We calculated the density, mean nearest-neighbour distance and formation energy of 14 crystals that contain gallium with PET-OMat-S. The calculations were run in UPET. The results are in the table.

```
crystal               density (g/cm³)  mean nearest-neighbour distance (Å)  formation energy (eV/atom)
MgGa2S4 (Cccm)                    3.3                                2.375                       −0.76
AlGaInP3 (P6_3mc)                 3.7                                2.413                       −0.39
GaInTeS (Pm)                      4.6                                2.553                       −0.39
NaGaTeSe (P4mm)                   5.0                                3.036                       −0.35
Ga3InN4 (Amm2)                    6.2                                1.991                       −0.32
Al2Ga2InSb5 (Cm)                  4.9                                2.710                       −0.13
AlGa2InSb4 (Pc)                   5.0                                2.714                       −0.12
GaFe3C (Pm-3m)                    7.9                                2.024                       −0.09
GaInN2 (Pmmn)                     6.6                                2.003                       −0.02
AlGaCo2Cu2Ru2 (P4mm)              9.0                                2.509                       −0.01
Al2Ga (I4/mmm)                    4.0                                2.860                        0.03
GaB3SbP3 (R3m)                    4.3                                2.099                        0.03
AlGaH6 (Imma)                     1.7                                1.740                        0.10
MgCr4Ga (P4/nmm)                  6.2                                2.487                        0.16
```

The largest mean nearest-neighbour distance belongs to NaGaTeSe, with 3.036 Å. The smallest mean nearest-neighbour distance belongs to AlGaH6, with 1.740 Å. The formation energy does not tell us much about the mean nearest-neighbour distance in this table. There is no clear pattern.